Overview of band gap and lattice parameter a in crystals of space group Cmmm

All 6 crystals of space group Cmmm in the table were calculated in the unnamed plane-wave code with HSE12s, and the band gap and lattice parameter a given are the resulting values.

<table>
<tr><th>crystal</th><th>band gap (eV)</th><th>a (Å)</th></tr>
<tr><td>SrZn2O3</td><td>2.04</td><td>4.118</td></tr>
<tr><td>BaZn3O4</td><td>1.95</td><td>5.680</td></tr>
<tr><td>SrCd2O3</td><td>1.05</td><td>4.461</td></tr>
<tr><td>TaWMo4</td><td>0.00</td><td>4.467</td></tr>
<tr><td>TiTaMo4</td><td>0.00</td><td>4.433</td></tr>
<tr><td>SrCu2O3</td><td>0.00</td><td>3.938</td></tr>
</table>

The lattice parameter a of SrCd2O3 and of TaWMo4 is nearly identical, at 4.461 Å and 4.467 Å, yet the band gap is 1.05 eV for SrCd2O3 and 0.00 eV for TaWMo4. There is no clear trend linking the lattice parameter a to the band gap in this set.